For 19 crystals that contain titanium, the table gives the Poisson's ratio and elastic constant C11 as calculated with PET-OMat-S using UPET 0.3.1.

| crystal | structure | Poisson's ratio | C11 (GPa) |
|---|---|---|---|
| TiAl3 | Cu3Au type | 0.2368 | 172 |
| ZrTiCr2N4 | P4/mmm | 0.2398 | 367 |
| Ti4CN2 | I4/mmm | 0.2464 | 425 |
| BaLiTiH6 | F-43m | 0.2741 | 46 |
| Ti2Al9Ni2Cu2 | P3m1 | 0.2772 | 171 |
| HfTi3NbN5 | I4mm | 0.2802 | 458 |
| TiNbMoC2 | R3m | 0.2837 | 424 |
| Ti2AlCu | P4mm | 0.2941 | 175 |
| TiNi6Si3Ge3 | P-6m2 | 0.2975 | 224 |
| TiTa3Co8 | P3m1 | 0.2996 | 361 |
| TiAl2Ru3 | P-3m1 | 0.3008 | 321 |
| ZrTiNbN3 | I4mm | 0.3026 | 439 |
| TiMo3 | Pm-3n | 0.3099 | 384 |
| TiMo8 | I4/mmm | 0.3161 | 401 |
| TiTa3N2 | P3m1 | 0.3320 | 374 |
| Ti4Ni7Ge6 | Im-3m | 0.3320 | 231 |
| TiAlNi2 | Heusler | 0.3340 | 205 |
| YTiO3 | cubic perovskite | 0.3838 | 332 |
| TiGa12 | Im-3 | 0.4078 | 69 |

- HfTi3NbN5 has the highest elastic constant C11 in the table (458 GPa). The lowest belongs to BaLiTiH6 (46 GPa).
- Across these crystals, the elastic constant C11 gives no clear guide to the Poisson's ratio.
- For ZrTiCr2N4 and TiTa3N2, the elastic constant C11 is close, at 367 GPa and 374 GPa. The Poisson's ratio, at 0.2398 and 0.3320, is not.